Computed density of states near the Fermi level and Fermi velocity of crystals of space group P6_3/mmc

Here are the calculated density of states near the Fermi level and Fermi velocity for 8 crystals of space group P6_3/mmc, obtained with r2SCAN in VASP 6.6.1. The structures used here were relaxed beforehand with PBEsol. The mean atomic mass is not an output of the calculations but is fixed by the formula.

| crystal | DOS within 0.2 eV of the Fermi level (states/eV per atom) | mean Fermi velocity (×10⁵ m/s) | mean atomic mass (u) |
|---|---|---|---|
| Pd | 2.06 | 2.44 | 106 |
| La | 1.41 | 3.22 | 139 |
| MnSi | 0.47 | 5.12 | 42 |
| InC | 0.43 | 6.33 | 63 |
| Ge | 0.42 | 13.27 | 73 |
| Al | 0.37 | 13.73 | 27 |
| Cu | 0.29 | 10.86 | 64 |
| Ag | 0.26 | 14.37 | 108 |

On the whole, the density of states near the Fermi level is lower where the Fermi velocity is higher. Not every pair follows the tendency. Ge has a higher Fermi velocity than Cu (13.27 ×10⁵ m/s against 10.86 ×10⁵ m/s), yet its density of states near the Fermi level of 0.42 states/eV per atom is higher than the 0.29 states/eV per atom of Cu. Of the crystals in the table, Pd has the highest density of states near the Fermi level, 2.06 states/eV per atom, and Ag the lowest density of states near the Fermi level, 0.26 states/eV per atom.